# Calculated density and mean nearest-neighbour distance for crystals of three elements

The table lists the density and mean nearest-neighbour distance of 8 crystals of three elements, calculated with r2SCAN in VASP 6.6.1.

```
crystal                     density (g/cm³)  mean nearest-neighbour distance (Å)
LaRhGe3 (I4mm)                        7.697                                2.590
MgSnBi2 (R3m)                         6.248                                2.869
AgInTe2 (R3m)                         5.795                                2.774
CsPbBr3 (cubic perovskite)            4.647                                3.204
GaIn3P4 (P3m1)                        4.587                                2.486
Si3Ge4Sn (Pm)                         4.463                                2.422
K4PbO4 (P-1)                          3.778                                2.346
Al2AsP (Pmc2_1)                       3.067                                2.391
```

The smallest mean nearest-neighbour distance in the table is that of K4PbO4 (2.346 Å), and the largest mean nearest-neighbour distance is that of CsPbBr3 (3.204 Å). In most cases, the density is higher where the mean nearest-neighbour distance is larger. The tendency does not hold for CsPbBr3 relative to LaRhGe3: with 3.204 Å against 2.590 Å, CsPbBr3 has the larger mean nearest-neighbour distance, but its density of 4.647 g/cm³ is lower than that of LaRhGe3, 7.697 g/cm³.